## Density, maximum atomic spin moment and volume per atom of crystals that contain iron

This entry collects density, maximum atomic spin moment and volume per atom for 9 crystals that contain iron. None of the values is measured: I calculated all of them in VASP with optB88-vdW.

<table>
<tr><th>crystal</th><th>structure</th><th>density (g/cm³)</th><th>max. spin moment of an atom (μB)</th><th>volume per atom (Å³)</th></tr>
<tr><td>VFe</td><td>CsCl type</td><td>7.53</td><td>0.96</td><td>11.78</td></tr>
<tr><td>Fe3As</td><td>Pm-3n</td><td>8.21</td><td>2.31</td><td>12.26</td></tr>
<tr><td>FeNi</td><td>WC type</td><td>8.51</td><td>2.43</td><td>11.18</td></tr>
<tr><td>FeCo</td><td>Amm2</td><td>8.44</td><td>2.62</td><td>11.29</td></tr>
<tr><td>AlFeCo2</td><td>Heusler</td><td>7.27</td><td>2.69</td><td>11.46</td></tr>
<tr><td>Fe2NiPt</td><td>P2/m</td><td>11.93</td><td>2.77</td><td>12.72</td></tr>
<tr><td>FeNi3</td><td>Cu3Au type</td><td>8.73</td><td>2.84</td><td>11.03</td></tr>
<tr><td>MnFeCoSn</td><td>F-43m</td><td>9.09</td><td>2.85</td><td>13.18</td></tr>
<tr><td>FeNiPt2</td><td>Pmmm</td><td>15.29</td><td>2.97</td><td>13.71</td></tr>
</table>

No crystal here exceeds the maximum atomic spin moment of FeNiPt2, which is 2.97 μB, and none falls below that of VFe, which is 0.96 μB. On the whole, the maximum atomic spin moment is larger where the density is higher. The tendency does not hold for Fe3As and AlFeCo2: with 8.21 g/cm³ the density of Fe3As is higher than the 7.27 g/cm³ of AlFeCo2, while the maximum atomic spin moment of Fe3As, 2.31 μB, is smaller than that of AlFeCo2, 2.69 μB.